# Band gaps for a set of crystals of four elements

Calculations with G0W0@PBE in VASP provide the band gaps of the 16 crystals of four elements shown in the table below. The geometries were not optimised in this step, having previously been relaxed with PBE+D3(BJ). The column of mean atomic mass is obtained from the formula of each crystal rather than from the calculations.

```
crystal     structure  mean atomic mass (u)  band gap (eV)
LiYH2F2           R3m                    23            6.3
ZrMoTeO8         P3m1                    40            5.4
InSbI3Cl3          P3                    90            3.2
Al2Se2BrCl       Pmm2                    55            2.4
AlGaSeS          P3m1                    52            2.1
GaInSeS         P-3m1                    74            1.4
AlB3PN3          P3m1                    17            1.4
AgAsNF            R3m                    54            1.3
W3MoSe4S4          Pm                    91            1.2
WMoSe3S        Pmn2_1                    91            1.1
ZrSnSeS3         P3m1                    64            1.1
W2Mo2SeS7        P3m1                    72            1.1
PtSnSe2S2          Pm                    89            0.8
HgPbTeSe       P6_3mc                   154            0.8
InBiTeSe2         R3m                   122            0.6
Sb2TeSeS          R3m                    96            0.6
```

In general, the band gap decreases as the mean atomic mass increases, although the correspondence is not strict. One departure concerns InSbI3Cl3 and AgAsNF. With a mean atomic mass of 90 u, InSbI3Cl3 exceeds AgAsNF (54 u), while its band gap, at 3.2 eV, is larger than that of AgAsNF, at 1.3 eV. The mean band gap is 1.2 eV among the 11 crystals that contain selenium and 3.5 eV among those that do not.

These calculations leave open whether each crystal can be prepared. Some of the structures considered are known only on paper.